**Calculated substitution energy and change in volume per atom, point defects in crystals that contain carbon**

I computed substitution energy and change in volume per atom for 11 point defects in crystals that contain carbon with PET-MAD-S 1.6, using UPET. The results are in the table.

```
crystal,crystal structure,defect,substitution energy (eV),change in volume (%)
Zr3NbC4,R-3m,"Hf-doped, cell of 32 atoms",-0.908,0.768
NbSiC2,R3m,"In-doped, cell of 28 atoms",1.670,3.482
ZrNb3C4,R-3m,"Hf-doped, cell of 32 atoms",-0.958,0.169
TiSiC2,P6_3mc,"Nb-doped, cell of 32 atoms",0.561,0.745
HfTi3CN3,P4/mmm,"S-doped, cell of 32 atoms",1.419,3.218
Ge7SnC4,Cm,"Al-doped, cell of 36 atoms",-0.892,-0.019
ZrHf2CN2,P3m1,"S-doped, cell of 24 atoms",0.548,3.164
Ta3NbC4,Pm-3m,"W-doped, cell of 32 atoms",1.794,-0.521
TaNb3C4,P-6m2,"Sb-doped, cell of 32 atoms",5.859,1.232
VC,rock salt,"P-doped, cell of 32 atoms",1.445,4.047
Si3Ge2C,Cm,"As-doped, cell of 36 atoms",-0.936,4.021
```

The substitution energy ranges from -0.958 eV for Hf-doped ZrNb3C4 to 5.859 eV for Sb-doped TaNb3C4. The change in volume per atom does not track the substitution energy here, as far as I can see. The defects are neutral, and their energies are for atoms exchanged with the pure elements.